What follows is a table of band gap, density and mean nearest-neighbour distance for 10 crystals of space group C2, computed with GPAW 26.7.0 at the r2SCAN level. The mean atomic mass in the table is not a result of the calculations but follows directly from the chemical formula.

| crystal | band gap (eV) | density (g/cm³) | mean atomic mass (u) | mean nearest-neighbour distance (Å) |
|---|---|---|---|---|
| Si11Sn | 0.7 | 2.789 | 35.6 | 2.373 |
| TiSi2O6 | 4.8 | 2.588 | 22.2 | 1.647 |
| Ti4Al3Si4Ge | 0.0 | 4.180 | 38.1 | 2.588 |
| HfSi2O6 | 5.8 | 4.005 | 36.7 | 1.660 |
| Al2B3Sb5 | 0.9 | 5.224 | 69.5 | 2.367 |
| ZrSi2O6 | 5.9 | 2.932 | 27.0 | 1.661 |
| MgZnCo2F10 | 1.3 | 3.924 | 28.4 | 1.903 |
| HfTi3Si4Ge4 | 0.0 | 6.504 | 60.4 | 2.576 |
| MgZnFe2F10 | 2.1 | 3.765 | 28.0 | 1.922 |
| TiTaSi2Ge2 | 0.0 | 7.894 | 71.7 | 2.577 |

The mean nearest-neighbour distance is largest for Ti4Al3Si4Ge, with 2.588 Å, and smallest for TiSi2O6, with 1.647 Å. The band gaps and mean nearest-neighbour distances in the table broadly move in opposite directions, so that a crystal with a larger band gap usually has a smaller mean nearest-neighbour distance. One departure from this trend is ZrSi2O6: its band gap of 5.9 eV is larger than that of TiSi2O6 (4.8 eV), yet its mean nearest-neighbour distance, 1.661 Å, is larger than the 1.647 Å of TiSi2O6. The mean nearest-neighbour distance follows no single direction through the series TiSi2O6 1.647 Å, ZrSi2O6 1.661 Å, HfSi2O6 1.660 Å, in which only one element changes, going down its group.